Calculated values of bulk modulus, minimum optical phonon frequency and Young's modulus for crystals that contain rhodium

For 17 crystals that contain rhodium, the bulk modulus, minimum optical phonon frequency and Young's modulus were calculated with MACE-MPA-0 using MACE 0.3.16. The results are tabulated below.

| crystal | structure | bulk modulus (GPa) | min. optical phonon at Γ (cm⁻¹) | Young's modulus (GPa) |
|---|---|---|---|---|
| Fe2CoRh | Heusler | 216 | 190 | 227.2 |
| Al2Rh | P4/mmm | 135 | 147 | 174.2 |
| Al2CuRh2 | P3m1 | 143 | 126 | 99.6 |
| Co4Rh | I4/mmm | 211 | 113 | 267.3 |
| Al4CuRh | P4/mmm | 111 | 97 | 137.8 |
| Al3Ni2Rh | C2/m | 177 | 94 | 180.7 |
| Ta6RhIr | Pm-3 | 302 | 83 | 249.6 |
| Ga2Fe3Co3Rh2 | P4mm | 192 | 77 | 229.5 |
| AlRhIr | P3m1 | 222 | 74 | 253.7 |
| Al6Ni5Rh | P4/mmm | 176 | 73 | 201.7 |
| Cu3AgRh2 | Pm | 148 | 70 | 147.6 |
| Ba3RhSbO7 | I4mm | 97 | 62 | 118.4 |
| Ag3Rh3Sb2 | P4mm | 108 | 56 | 91.9 |
| RhBiSO2 | P4mm | 97 | 35 | 58.7 |
| NbAl8CuRh2 | Cmmm | 113 | 21 | 134.1 |
| Al8CoCuRh2 | Cmmm | 125 | -60 | 159.3 |
| Co2RhRu | P2/m | 223 | -78 | 150.9 |

Averaged over the 5 crystals that contain copper, the bulk modulus was 128 GPa, against 180 GPa for the rest. A higher Young's modulus tended to go with a higher bulk modulus. An exception appeared between Ga2Fe3Co3Rh2 and Co2RhRu. The Young's modulus was 229.5 GPa for Ga2Fe3Co3Rh2 and 150.9 GPa for Co2RhRu, but the bulk modulus was 192 GPa and 223 GPa, so the bulk modulus of Ga2Fe3Co3Rh2 was lower. The comparison of Al4CuRh with Al2CuRh2 also went against the tendency: with the higher Young's modulus of the two (137.8 GPa against 99.6 GPa), Al4CuRh still had the lower bulk modulus (111 GPa against 143 GPa). The phonon frequencies were listed in the table, with imaginary frequencies given as negative values. Any such value showed that the structure was unstable in the form computed.